Density of states near the Fermi level, in-plane Young's modulus and mean nearest-neighbour distance of sheets that contain tungsten

For 7 sheets that contain tungsten, we calculated the density of states near the Fermi level, in-plane Young's modulus and mean nearest-neighbour distance with PBEsol, running the unnamed code. Here is what came out.

| crystal | DOS within 0.2 eV of the Fermi level (states/eV per atom) | in-plane Young's modulus (N/m) | mean nearest-neighbour distance (Å) |
|---|---|---|---|
| VWTe4 | 0.599 | 61 | 2.6699 |
| HfWTe3S | 0.471 | 60 | 2.5930 |
| TaWTe3S | 0.441 | 87 | 2.5591 |
| NbWTe3S | 0.479 | 83 | 2.5568 |
| NbWSe4 | 0.588 | 98 | 2.5358 |
| Zr2VWS8 | 0.578 | 76 | 2.4208 |
| NbWS4 | 0.450 | 120 | 2.4103 |

Where the mean nearest-neighbour distance is larger, the in-plane Young's modulus is usually lower. TaWTe3S and Zr2VWS8 go against this. The mean nearest-neighbour distance of TaWTe3S is larger (2.5591 Å versus 2.4208 Å), but its in-plane Young's modulus, 87 N/m, is higher than the 76 N/m of Zr2VWS8. VWTe4 comes out on top for mean nearest-neighbour distance with 2.6699 Å, while NbWS4 sits at the bottom with 2.4103 Å.